This entry holds the minimum direct gaps of 9 crystals of four elements, as calculated with M05-2X in VASP. All structures had first been relaxed using PBEsol. The mean atomic mass column comes from the formulas, not from the calculations. It should be kept in mind that calculations like these do not show which of the crystals can be made. Some have so far been described only on paper.

```
crystal	structure	mean atomic mass (u)	minimum direct gap (eV)
GaInHgTe4	I-4	127.9	3.75
GaInCdTe4	I-4	115.3	4.08
MgGaInTe4	I-4	102.7	4.33
BiCN2F	Cmcm	53.6	5.00
Cs2InAgCl6	Fm-3m	70.1	5.29
Cs2AgSbCl6	Fm-3m	70.8	5.76
ScCN2F	Cmcm	20.8	6.05
Cs2AgBiCl6	Fm-3m	79.5	6.56
LaCN2F	Cmcm	39.6	6.65
```

The minimum direct gap is largest for LaCN2F, with 6.65 eV, and smallest for GaInHgTe4, with 3.75 eV. There is a tendency for the mean atomic mass to go down as the minimum direct gap goes up, with some exceptions. Cs2AgBiCl6 and BiCN2F go against this tendency. Cs2AgBiCl6 has the larger minimum direct gap (6.56 eV against 5.00 eV), yet its mean atomic mass is higher (79.5 u against 53.6 u).